### Table of maximum atomic spin moment and Fermi velocity for crystals of three elements

Using the unnamed code with r2SCAN, maximum atomic spin moment and Fermi velocity were calculated for 11 crystals of three elements. The table gives the results. Relaxation of the structures was done separately, with LDA, before the runs listed here.

| crystal | max. spin moment of an atom (μB) | mean Fermi velocity (×10⁵ m/s) |
|---|---|---|
| MnZnS2 (P4/mmm) | 4.1 | 6.2 |
| CoNiC2 (P4/mmm) | 1.0 | 5.4 |
| CoNiCu2 (P4mm) | 1.9 | 3.9 |
| Mn2CoPd (Pmmm) | 3.5 | 3.5 |
| FeCo2Pt (C2/m) | 2.9 | 3.4 |
| Mn2CoRu (Pmmm) | 2.9 | 3.3 |
| AlCo2Mo (Heusler) | 1.3 | 3.1 |
| Mn2FeCo (Pmmm) | 2.8 | 2.9 |
| Fe2SeO (I-4m2) | 3.1 | 2.3 |
| Mn2SeO (I-4m2) | 3.3 | 2.2 |
| ZnFeTe2 (R3m) | 3.2 | 1.2 |

For these entries, Fermi velocity and maximum atomic spin moment appear unrelated. Between ZnFeTe2 (1.2 ×10⁵ m/s) and MnZnS2 (6.2 ×10⁵ m/s) lies the whole spread of Fermi velocity in this table.